Table 1 gives calculated values of density of states near the Fermi level and formation energy for 9 crystals of space group I-4m2 that contain nitrogen. The calculations used r2SCAN and were run in VASP.

| crystal | DOS within 0.2 eV of the Fermi level (states/eV per atom) | formation energy (eV/atom) |
|---|---|---|
| VRuN | 0.78 | −0.4206 |
| Ti2W2CN | 0.74 | −0.5639 |
| RuWN | 0.72 | 0.1137 |
| ZrTiW2N4 | 0.53 | −0.8895 |
| ZrHfW2N4 | 0.50 | −0.8987 |
| TiTa2NbN4 | 0.44 | −1.2957 |
| Hf2NbAlN4 | 0.22 | −1.5419 |
| Au4NCl | 0.18 | 0.5532 |
| AlIn2AsN2 | 0.09 | −0.3967 |

Within this table, the density of states near the Fermi level and the formation energy show no evident correlation.